We calculated the band gap and ionisation energy of 14 films that contain arsenic with RPBE, using GPAW, and the results are listed below. The crystal structures had been relaxed with PBE before these calculations.

```
crystal,crystal structure,film,band gap (eV),ionisation energy (eV)
Cd2AsCl(11-20),P3m1,4.5 Å,1.89,5.298
Ga2AsN(11-20),P3m1,5.4 Å,0.58,4.974
Ge15As2N18(0001),–,"8 Å, As at the surface",0.89,5.207
Ga2AsP(110),Pmc2_1,3.4 Å,2.16,5.284
Al2Ga2AsP3(010),Cm,9.8 Å,1.63,5.466
GaInAs2(11-20),P3m1,8.4 Å,1.19,5.051
Al5GaAs4P2(010),Cm,12.0 Å,1.12,5.138
AlAs(110),zinc blende,4.1 Å,2.03,5.415
GaInAsN(11-20),P3m1,7.4 Å,0.31,4.597
AlIn2AsP2(11-20),P3m1,6.2 Å,0.73,5.105
InAs(10-10),wurtzite,7.6 Å,0.95,4.761
RbAsF6(11-20),R-3,7.8 Å,5.27,9.308
Al3AsP2(100),Pmn2_1,3.9 Å,2.21,5.847
Ga3AsP2(010),Imm2,5.9 Å,0.35,5.080
```

On the whole, a larger band gap goes with a higher ionisation energy in this table. Expect some exceptions. Not every pair follows this. For Ga2AsP(110) the band gap is 2.16 eV and the ionisation energy is 5.284 eV. For Al2Ga2AsP3(010) they are 1.63 eV and 5.466 eV. So the larger band gap here comes with the lower ionisation energy. The highest ionisation energy in the table belongs to RbAsF6(11-20) (9.308 eV). The lowest ionisation energy belongs to GaInAsN(11-20) (4.597 eV).